## Crystals that contain titanium: density and mean nearest-neighbour distance

This section collects density and mean nearest-neighbour distance for 9 crystals that contain titanium. The values are results of MACE-MPA-0 calculations carried out with MACE. The mean atomic mass requires no calculation of the crystal. It is obtained from the formula alone.

| crystal | structure | mean atomic mass (u) | density (g/cm³) | mean nearest-neighbour distance (Å) |
|---|---|---|---|---|
| Ti2O | CdI2 type | 37 | 5.089 | 2.15 |
| ZrTiSn2O6 | P4mm | 47 | 5.191 | 2.01 |
| Hf2TiGeO8 | C222 | 50 | 6.557 | 1.97 |
| Hf3TiO8 | P-4m2 | 59 | 8.951 | 2.02 |
| TiCo6W | P4/mmm | 73 | 10.369 | 2.54 |
| ZrTiTa2Si4 | Pmm2 | 77 | 7.945 | 2.62 |
| TiPd4Ge | P-6m2 | 91 | 9.823 | 2.60 |
| TiTa2 | cubic Laves | 137 | 11.788 | 2.89 |
| TiW2 | Cmmm | 139 | 14.313 | 2.72 |

The density and the mean atomic mass tend to rise together: a higher density usually comes with a higher mean atomic mass. An exception is found in Hf3TiO8 and ZrTiTa2Si4. The density is 8.951 g/cm³ for Hf3TiO8 and 7.945 g/cm³ for ZrTiTa2Si4, so Hf3TiO8 has the higher density, while its mean atomic mass, 59 u, is lower than that of ZrTiTa2Si4, 77 u.

The heavier atoms of ZrTiTa2Si4 would by themselves make it denser than Hf3TiO8. However, its volume per atom of 16.0 Å³, compared with 11.0 Å³ for Hf3TiO8, is large enough that ZrTiTa2Si4 ends up less dense. Density is the ratio of mass to volume, so this accounts for the difference completely. Among the entries, 4 contain oxygen. Their mean density is 6.447 g/cm³, compared with 10.848 g/cm³ for the rest. Among these crystals, TiW2 has the highest density (14.313 g/cm³), while Ti2O has the lowest (5.089 g/cm³).